**Calculated bulk modulus and elastic constant C13 for crystals of space group P3m1**

I ran PBE calculations in the unnamed plane-wave code for 10 crystals of space group P3m1, and the table gives their bulk modulus and elastic constant C13.

```
crystal     bulk modulus (GPa)  C13 (GPa)
MgZn2Te3                  39.4      23.29
In2SbP                    44.6      23.55
MgZn2Se3                  51.9      31.09
GaIn2Sb2N                 48.1      31.98
CdHg2S3                   51.3      34.94
MgZn2S3                   63.7      37.74
Al2B2AsPN2               154.1      50.63
Al3CuPt                  124.2      63.33
TiAlCu                   105.7      69.53
WSi3C4                   219.5      82.80
```

In this set, WSi3C4 has the highest bulk modulus and MgZn2Te3 the lowest bulk modulus, with values of 219.5 GPa and 39.4 GPa. Where the elastic constant C13 is higher, the bulk modulus is mostly higher too. An exception to this is TiAlCu. Its elastic constant C13 (69.53 GPa) is higher than that of Al2B2AsPN2 (50.63 GPa), yet its bulk modulus (105.7 GPa) is lower than the 154.1 GPa of Al2B2AsPN2.